Collected here are 8 films with (11-20) faces that contain oxygen together with their ionisation energy and mean nearest-neighbour distance, as calculated in Quantum ESPRESSO with LDA.

| crystal | crystal structure | film | ionisation energy (eV) | mean nearest-neighbour distance (Å) |
|---|---|---|---|---|
| InGaZnO4(11-20) | R3m | 6.6 Å | 6.6 | 1.915 |
| ZnCdO2(11-20) | R3m | 5.0 Å | 5.9 | 1.920 |
| KScO2(11-20) | R-3m | 4.8 Å | 4.0 | 2.174 |
| ScAlO3(11-20) | R3c | 5.0 Å | 6.9 | 1.860 |
| Al2CO(11-20) | P-6m2 | 5.1 Å | 5.1 | 1.918 |
| AlGaO3(11-20) | R3c | 9.7 Å | 7.4 | 1.843 |
| LiNbO3(11-20) | R3c | 7.6 Å | 7.4 | 1.871 |
| YCoO3(11-20) | R-3c | 7.9 Å | 5.5 | 1.918 |

The ionisation energy and the mean nearest-neighbour distance largely run against each other: a higher ionisation energy usually comes with a smaller mean nearest-neighbour distance. ZnCdO2(11-20) and Al2CO(11-20) provide a counterexample. The ionisation energy of ZnCdO2(11-20) is higher (5.9 eV against 5.1 eV), but the mean nearest-neighbour distance of ZnCdO2(11-20) is larger (1.920 Å against 1.918 Å).